This table holds 6 single layers. Each row gives the ionisation energy, electron affinity and minimum direct gap, calculated with RPBE in Quantum ESPRESSO. We take the structures as relaxed with PBEsol.

```
crystal   ionisation energy (eV)  electron affinity (eV)  minimum direct gap (eV)
SnSb2Te4                   4.661                    4.03                    0.768
Bi2Se3                     5.840                    4.85                    1.357
PbSb2Te4                   4.907                    4.09                    1.052
GeSb2Te4                   4.675                    3.92                    0.837
Sb2Se3                     5.272                    4.66                    0.908
In2Se3                     6.081                    5.54                    0.764
```

As a rule, a larger electron affinity comes with a higher ionisation energy. The rule is a tendency, not a law. GeSb2Te4 has an electron affinity of 3.92 eV and an ionisation energy of 4.675 eV. SnSb2Te4 has a larger electron affinity, 4.03 eV. Its ionisation energy, 4.661 eV, is nonetheless lower. This pair goes against the trend.